Distance to the site's neighbours, change in volume per atom and density of states near the Fermi level of titanium-doped crystals that contain nitrogen

We calculated the distance to the site's neighbours, change in volume per atom and density of states near the Fermi level for 17 titanium-doped crystals that contain nitrogen, using r2SCAN in the unnamed code, and collected the results in the table that follows.

```
crystal	crystal structure	defect	mean distance to neighbours (Å)	change in volume (%)	DOS within 0.4 eV of the Fermi level (states/eV per atom)
ZrVN2	P-3m1	Ti-doped, −4.5% biaxial strain in the (0001) plane, cell of 36 atoms	2.2382	-0.749	0.5
WN	WC type	Ti-doped, cell of 36 atoms	2.1694	-0.442	0.5
Nb5C2N3	Cm	Ti-doped, cell of 30 atoms	2.2329	-0.531	0.5
Hf5N4	R-3m	Ti-doped, cell of 36 atoms	2.2418	-0.824	0.4
NbMoN2	P-6m2	Ti-doped, cell of 36 atoms	2.1640	-0.456	0.4
TaW7N8	Pm	Ti-doped, cell of 32 atoms	2.1763	-0.508	0.4
VWN2	Pmm2	Ti-doped, cell of 32 atoms	2.1342	0.590	0.4
HfMoCN	P3m1	Ti-doped, cell of 36 atoms	2.2796	-0.992	0.4
NbCrN	P4/nmm	Ti-doped, cell of 24 atoms	2.1280	1.392	0.4
Zr5HfN6	P-1	Ti-doped, cell of 24 atoms	2.2469	-1.531	0.3
ZrN	rock salt	Ti-doped, cell of 32 atoms	2.2431	-1.156	0.3
Zr3HfCN3	Pmmm	Ti-doped, cell of 32 atoms	2.2646	-0.891	0.3
ZrHf2CN2	P3m1	Ti-doped, cell of 24 atoms	2.2720	-1.233	0.3
YZrN2	R-3m	Ti-doped, cell of 28 atoms	2.2588	-1.333	0.2
Zr5C3N2	R-3m	Ti-doped, cell of 30 atoms	2.2662	-1.302	0.2
Hf2CN	C2/m	Ti-doped, cell of 32 atoms	2.2591	-0.940	0.2
TaNb4N5	P-6m2	Ti-doped, cell of 40 atoms	2.2152	-0.496	0.2
```

On the whole, the larger the distance to the site's neighbours, the smaller the change in volume per atom, as a rule rather than without fail. The tendency does not hold for every pair. Ti-doped HfMoCN has the larger distance to the site's neighbours (2.2796 Å against 2.2469 Å for Ti-doped Zr5HfN6), yet its change in volume per atom of -0.992 % is larger than that of Ti-doped Zr5HfN6, at -1.531 %. Of all the crystals here, the change in volume per atom is largest for Ti-doped NbCrN (1.392 %) and smallest for Ti-doped Zr5HfN6 (-1.531 %).